Here we compare 14 crystals that contain oxygen in terms of their band gaps. The values were computed with r2SCAN, using GPAW. It should be kept in mind that the mean atomic mass follows from the formula alone and is not a computed result.

```
crystal             band gap (eV)  mean atomic mass (u)
Sb2O3 (Fdd2)                3.506                  58.3
HfSiO4 (R-3m)               2.190                  45.1
SiGe3O8 (Immm)              3.091                  31.2
Nb2O5 (P2/m)                2.090                  38.0
Si3GeO8 (P3)                5.515                  23.7
MgZrO3 (Cm)                 3.519                  32.7
Ca2FeClO3 (P4/nmm)          0.000                  31.3
Sr2NbBiO6 (P4/mmm)          0.000                  57.3
NaCO2 (P2_1/c)              3.804                  16.7
ZnCuO2 (P3m1)               0.000                  40.2
CuSnO2 (P2_1/m)             0.000                  53.6
RbAlSiO4 (P6_3)             5.298                  29.2
SiGeO4 (Ima2)               4.957                  27.5
ZrTiO4 (R-3m)               1.944                  33.8
```

There is a general tendency for the band gap to be smaller where the mean atomic mass is higher. The tendency breaks down for Sb2O3 and Ca2FeClO3: Sb2O3 has the higher mean atomic mass of the two (58.3 u against 31.3 u), yet its band gap (3.506 eV) is larger than that of Ca2FeClO3 (0.000 eV). Sb2O3 and Sr2NbBiO6 have almost equal mean atomic mass, 58.3 u and 57.3 u, yet their band gap is quite different: 3.506 eV for the first and 0.000 eV for the second. Whether every crystal listed here can be made is not something these calculations can answer, and some are known only on paper.